For 16 sheets that contain bromine, the table lists band gap and ionisation energy. These are calculated values, obtained with LDA in CP2K 2026.2.

```
crystal,form,band gap (eV),ionisation energy (eV)
BiBrO,single layer,2.243,7.651
YBrO,single layer,4.728,7.617
InBr3,single layer,2.992,7.429
CdBr2,"parallel, Br over a deeper Br",2.952,7.397
ZnCdBr2Cl2,2 layers,3.201,7.348
ZnCdBr4,single layer,3.404,7.264
BiSbBr2O2,single layer,1.715,7.186
SbBrO,single layer,1.638,7.152
BiSbBr6,single layer,2.557,7.031
ZnHgBr4,single layer,2.096,6.880
ZrBrN,2 layers,1.733,6.717
GaSBr,single layer,1.348,6.480
CrBr3,single layer,1.438,6.277
CrGaS2Br2,single layer,0.272,5.859
CrSBr,single layer,0.359,5.825
ZrBr2,single layer,0.574,4.505
```

In most cases a higher ionisation energy goes with a larger band gap, although there are exceptions. There are exceptions, such as BiBrO compared with ZnCdBr4. The ionisation energy is higher for BiBrO, at 7.651 eV rather than 7.264 eV, and yet the band gap is smaller, at 2.243 eV rather than 3.404 eV.

If you take the 3 crystals that contain chromium, their mean ionisation energy comes to 5.987 eV, against 6.974 eV for the remainder. The ionisation energy ranges from 4.505 eV for ZrBr2 up to 7.651 eV for BiBrO.